## Lattice parameter a and elastic constant C13 of crystals of space group P4mm that contain ruthenium from calculation

Calculations with SevenNet 0.13.0 at the SevenNet-0 level yielded the lattice parameter a and elastic constant C13 reported below for 10 crystals of space group P4mm that contain ruthenium.

| crystal | a (Å) | C13 (GPa) |
|---|---|---|
| CoCuPtRu | 2.64 | 190.47 |
| Co2Cu4PtRu | 2.65 | 144.85 |
| NiAgRu2 | 2.78 | 193.46 |
| Al2CuPtRu2 | 2.87 | 218.42 |
| CoRuSiGe | 2.90 | 180.49 |
| Al5Ni3CuRu | 2.95 | 138.15 |
| Al2CoPtRu2 | 2.95 | 186.25 |
| AlGaCoRu | 2.96 | 170.61 |
| Ti2Al3IrRu4 | 3.04 | 167.88 |
| Co3Ni3Ru2 | 3.58 | 201.13 |

The lattice parameter a does not follow the elastic constant C13 in any evident way across this set. The lattice parameter a ranges from 2.64 Å for CoCuPtRu to 3.58 Å for Co3Ni3Ru2.